Listed are 14 sheets that contain indium. For each, effective electron mass and ionisation energy were calculated with r2SCAN+D3(BJ), using VASP.

| crystal | form | electron mass (mₑ) | ionisation energy (eV) |
|---|---|---|---|
| InTe | 2 layers | 0.319 | 5.299 |
| InSiTe3 | 3 layers | 0.276 | 5.377 |
| InSbS | single layer | 0.266 | 5.547 |
| InSe | 4 layers | 0.315 | 5.658 |
| In2Se3 | single layer | 0.218 | 5.695 |
| Ga3InSe4 | 2 layers | 0.161 | 5.823 |
| AlIn2Se3 | 2 layers | 0.198 | 5.923 |
| In4Se3S | 2 layers | 0.187 | 5.992 |
| In6Se5S | single layer | 0.208 | 6.266 |
| InS | 2 layers | 0.233 | 6.352 |
| In2SeS | single layer | 0.229 | 6.408 |
| GaInS2 | 2 layers | 0.221 | 6.500 |
| GaInS3 | single layer | 0.410 | 7.103 |
| InBr3 | 2 layers | 0.530 | 7.587 |

There is no evident relation between ionisation energy and effective electron mass among these crystals. Effective electron mass: maximum 0.530 mₑ for InBr3, minimum 0.161 mₑ for Ga3InSe4. Crystals that contain selenium (7 entries) have a mean effective electron mass of 0.217 mₑ, the others one of 0.322 mₑ.